# Crystals of space group Imm2 that contain arsenic: volume per atom, density and formation energy

The volume per atom, density and formation energy given here for 20 crystals of space group Imm2 that contain arsenic are computed values. They come from PET-MAD-S 1.6 calculations carried out with UPET. The mean atomic mass is derived from the formula of each crystal. It is not an output of the calculations.

\begin{tabular}{lrrrr}
\hline
crystal & mean atomic mass (u) & volume per atom (Å³) & density (g/cm³) & formation energy (eV/atom) \\
\hline
Ga2InAs3 & 80 & 24.605 & 5.39 & -0.4120 \\
Hf3Si3As8 & 87 & 22.278 & 6.49 & -0.2597 \\
Al6GaAs6P & 51 & 22.555 & 3.74 & -0.6052 \\
In3AsPN & 77 & 22.637 & 5.68 & -0.1513 \\
AlGa6InSb6As2 & 90 & 28.241 & 5.29 & -0.2435 \\
Al2InAs2P & 58 & 23.760 & 4.07 & -0.5570 \\
Al3SbAsP & 51 & 24.133 & 3.54 & -0.4861 \\
AlIn2Sb2As & 96 & 30.558 & 5.21 & -0.2898 \\
AlIn2AsN2 & 60 & 17.258 & 5.77 & -0.3867 \\
Ga2SbAsP2 & 66 & 24.271 & 4.54 & -0.0471 \\
Ga3As2N & 62 & 18.319 & 5.64 & -0.3219 \\
Al5As2P3 & 38 & 21.449 & 2.92 & -0.6829 \\
Al2In3Sb3As2 & 91 & 29.835 & 5.08 & -0.3078 \\
Al3SbAs2 & 59 & 24.985 & 3.91 & -0.4728 \\
Al2Ga3As5 & 64 & 22.864 & 4.63 & -0.5109 \\
Ga5As3N2 & 60 & 17.512 & 5.70 & -0.2759 \\
Al2In3As2P3 & 64 & 24.518 & 4.34 & -0.4788 \\
Ga2In3As5 & 86 & 26.100 & 5.46 & -0.3915 \\
GaIn2SbAs2 & 95 & 28.564 & 5.53 & -0.3144 \\
In2BAsN2 & 57 & 14.808 & 6.42 & -0.1703 \\
\hline
\end{tabular}

The formation energy of Ga2SbAsP2 is the highest in this set, at −0.0471 eV/atom. At the other end, Al5As2P3 has a formation energy of −0.6829 eV/atom. In this table, density and formation energy mostly rise together. A few crystals may depart from this. The trend does not hold for AlIn2AsN2 and Ga2SbAsP2. AlIn2AsN2 has a higher density than Ga2SbAsP2 (5.77 g/cm³ and 4.54 g/cm³). Its formation energy of −0.3867 eV/atom is still lower than the −0.0471 eV/atom of Ga2SbAsP2. The mean formation energy is −0.4565 eV/atom for the 11 crystals that contain aluminium. It is −0.2605 eV/atom for all other crystals listed.